**Summary of calculated mean nearest-neighbour distance and density of states near the Fermi level in crystals of two elements**

Below are 9 crystals of two elements with their mean nearest-neighbour distance and density of states near the Fermi level, each calculated with RPBE using Quantum ESPRESSO 7.5.

```
crystal	structure	mean nearest-neighbour distance (Å)	DOS within 0.2 eV of the Fermi level (states/eV per atom)
WC	WC type	2.21	0.14
HfBe5	P6/mmm	2.25	0.23
ZrBe5	P6/mmm	2.27	0.26
TaC	rock salt	2.25	0.32
WSi	WC type	2.53	0.33
FeCo	CsCl type	2.49	0.62
WP	wurtzite	2.41	0.68
PdSb	P6_3/mmc	2.70	0.72
Ta3Hg	Cu3Au type	2.99	1.28
```

The mean nearest-neighbour distance is largest for Ta3Hg, with 2.99 Å, and smallest for WC, with 2.21 Å. Crystals with a larger mean nearest-neighbour distance mostly have a higher density of states near the Fermi level as well, though the trend is not strict. Compare WSi and WP. The mean nearest-neighbour distance is larger for WSi (2.53 Å against 2.41 Å), but the density of states near the Fermi level of WSi is lower (0.33 states/eV per atom against 0.68 states/eV per atom), contrary to the trend.